Table of maximum shift of a host atom and outward shift of the neighbours for point defects in crystals that contain indium

We look at 9 point defects in crystals that contain indium. The table gives their maximum shift of a host atom and outward shift of the neighbours. The values were calculated in the unnamed code with PBE.

\begin{tabular}{lrrrr}
\hline
crystal & crystal structure & defect & max. shift of a host atom (Å) & mean outward shift of neighbours (Å) \\
\hline
NaSrIn3P4 & P-43m & In-on-Sr antisite, cell of 36 atoms & 0.26 & -0.26 \\
In2PN & P-4m2 & P vacancy, cell of 31 atoms & 0.37 & -0.23 \\
In4SbP3 & P3m1 & In vacancy (site 3 of 4), cell of 31 atoms & 0.17 & -0.13 \\
In6Sb2As3P & P3m1 & As-on-In antisite (site 1 of 6), cell of 36 atoms & 0.16 & -0.08 \\
Ga5In3Sb8 & Pm & Sb vacancy (site 6 of 8), cell of 31 atoms & 0.99 & -0.05 \\
Ga5InAsP5 & P3m1 & Ga-on-As antisite, cell of 48 atoms & 0.08 & 0.01 \\
Al2Ga3In3N8 & Cm & In vacancy (site 3 of 3), cell of 31 atoms & 0.15 & 0.11 \\
AlGa2In3As3P3 & P31m & In-on-P antisite, cell of 36 atoms & 0.25 & 0.17 \\
LuGaIn2O6 & R3 & Ga vacancy, cell of 39 atoms & 0.30 & 0.26 \\
\hline
\end{tabular}

The Sb vacancy in Ga5In3Sb8 has the largest maximum shift of a host atom in the table, 0.99 Å. The smallest maximum shift of a host atom belongs to the Ga-on-As antisite in Ga5InAsP5, with 0.08 Å. Compare the maximum shift of a host atom with the outward shift of the neighbours. No clear pattern appears.